Calculations with PBEsol, performed in the unnamed plane-wave code, yield the elastic constant C44, elastic constant C12 and density of states near the Fermi level of the 11 crystals of space group I4/mmm that contain germanium listed below.

| crystal | C44 (GPa) | C12 (GPa) | DOS within 0.2 eV of the Fermi level (states/eV per atom) |
|---|---|---|---|
| WGe2 | 154 | 131 | 0.280 |
| ThMn2Ge2 | 95 | 151 | 0.521 |
| TiVGe | 85 | 176 | 0.565 |
| ThOs2Ge2 | 83 | 134 | 0.557 |
| HfTaGe | 80 | 183 | 0.454 |
| ThRu2Ge2 | 76 | 151 | 0.492 |
| ThPd2Ge2 | 64 | 99 | 0.458 |
| ZrTiGe | 56 | 126 | 0.630 |
| Sc2Zn4FeGe2 | 51 | 60 | 0.444 |
| Sc2Al4FeGe2 | 50 | 63 | 0.433 |
| TaNbGe | 39 | 202 | 0.555 |

A relation between the elastic constant C44 and the elastic constant C12 is not apparent from these data. Of all crystals listed, WGe2 has the highest elastic constant C44 (154 GPa) and TaNbGe the lowest (39 GPa).